## Density and lattice parameter a for a set of crystals of the CdI2 type

The values below are calculated, not measured. They give the density and lattice parameter a of 10 crystals of the CdI2 type, from PET-MAD-S 1.6 runs in UPET 0.3.1. The mean atomic mass is not a calculated result. It follows from the formula.

```
crystal  mean atomic mass (u)  density (g/cm³)   a (Å)
PtBi2                     204            12.39  4.1870
NbW2                      154            15.34  4.5543
IrTe2                     149            10.03  3.9627
Hg2F                      140            12.26  3.0753
TiW2                      139            14.40  4.4611
PdTe2                     121             7.91  4.0854
Ag2F                       78             8.76  2.9989
Mo2N                       69             9.48  2.8315
Na2F                       22             1.82  3.3849
Li2F                       11             1.56  2.8496
```

As a rule, the lattice parameter a is larger where the mean atomic mass is higher. The rule does not always hold. Compare IrTe2 and TiW2: mean atomic mass 149 u and 139 u, lattice parameter a 3.9627 Å and 4.4611 Å. Here the crystal with the higher mean atomic mass has the smaller lattice parameter a, against the trend. Of all crystals here, NbW2 has the largest lattice parameter a. Its value is 4.5543 Å. The smallest lattice parameter a belongs to Mo2N, with 2.8315 Å. Of the crystals here, 4 contain fluorine. For them the mean lattice parameter a is 3.0772 Å, against 4.0137 Å for the others.